### Calculated c-axis thermal expansion coefficient at 300 K and band gap of crystals that contain gallium

Below are 11 crystals that contain gallium. Their c-axis thermal expansion coefficient at 300 K and band gap were calculated using PBEsol as implemented in VASP 6.6.1.

```
crystal,structure,c-axis thermal expansion coefficient at 300 K (×10⁻⁶/K),band gap (eV)
ScGaIn2N4,R-3m,11,1.2
GaCuO2,R-3m,2,0.9
Y2ScGaN4,R-3m,10,0.5
SrGaGeH,P3m1,23,0.4
GaInBP3,P3m1,2,0.2
TaGa2,P6/mmm,17,0.0
Ga4SbAs3,P3m1,6,0.0
GaAs,NiAs type,35,0.0
GaB2P3,P3m1,3,0.0
GaSb,R-3m,7,0.0
GaAuO2,P6_3/mmc,5,0.0
```

Knowing the band gap of a crystal here says little about its c-axis thermal expansion coefficient at 300 K.